The following values of Fermi velocity and density of states near the Fermi level were calculated for 6 crystals that contain zinc with optB88-vdW, using VASP. Structural relaxation preceded these calculations and was carried out with PBEsol. The mean atomic mass is not a calculated result but follows from the formula.

<table>
<tr><th>crystal</th><th>structure</th><th>mean Fermi velocity (×10⁵ m/s)</th><th>mean atomic mass (u)</th><th>DOS within 0.2 eV of the Fermi level (states/eV per atom)</th></tr>
<tr><td>MgZnAgPb</td><td>F-43m</td><td>10.71</td><td>101.19</td><td>0.469</td></tr>
<tr><td>MgZnAgSn</td><td>F-43m</td><td>10.53</td><td>79.07</td><td>0.461</td></tr>
<tr><td>MgZnAgGe</td><td>F-43m</td><td>9.87</td><td>67.55</td><td>0.454</td></tr>
<tr><td>MgZnAgSi</td><td>F-43m</td><td>9.37</td><td>56.41</td><td>0.452</td></tr>
<tr><td>MgZnAgSb</td><td>F-43m</td><td>9.11</td><td>79.83</td><td>0.338</td></tr>
<tr><td>Zn2NiPt</td><td>Pmmm</td><td>8.24</td><td>96.13</td><td>0.250</td></tr>
</table>

At 0.469 states/eV per atom, the density of states near the Fermi level of MgZnAgPb is the highest in the set. That of Zn2NiPt, 0.250 states/eV per atom, is the lowest. For all crystals listed, the order of the Fermi velocity is identical to the order of the density of states near the Fermi level. In the series MgZnAgSi 0.452 states/eV per atom, MgZnAgGe 0.454 states/eV per atom, MgZnAgSn 0.461 states/eV per atom, MgZnAgPb 0.469 states/eV per atom, one element is replaced by the next one down its group, and the density of states near the Fermi level rises at each step.